I ran PET-OMAD-S calculations in UPET for 7 crystals of space group P4/mmm. The table gives their density and mean nearest-neighbour distance. Mean atomic mass needs no calculation here. The formula alone gives it.

| crystal | density (g/cm³) | mean nearest-neighbour distance (Å) | mean atomic mass (u) |
|---|---|---|---|
| Ba2YTi3O8 | 6.00 | 2.12 | 45.37 |
| KAgCl2 | 3.68 | 2.89 | 54.47 |
| NiCu | 9.43 | 2.46 | 61.12 |
| BaCdO2 | 6.78 | 2.56 | 70.43 |
| AlRu2Ge | 9.51 | 2.58 | 75.44 |
| SrTi2SnSe6 | 5.37 | 2.66 | 77.59 |
| RbLiI2 | 3.61 | 3.41 | 86.55 |

The mean nearest-neighbour distance of RbLiI2 is the largest here, 3.41 Å. The mean nearest-neighbour distance of Ba2YTi3O8 is the smallest, 2.12 Å. Density and mean nearest-neighbour distance mostly move in opposite directions. Where the density is higher, the mean nearest-neighbour distance is usually smaller. Against this, AlRu2Ge has a higher density than Ba2YTi3O8 (9.51 g/cm³ against 6.00 g/cm³). Its mean nearest-neighbour distance, 2.58 Å, is larger than that of Ba2YTi3O8, 2.12 Å.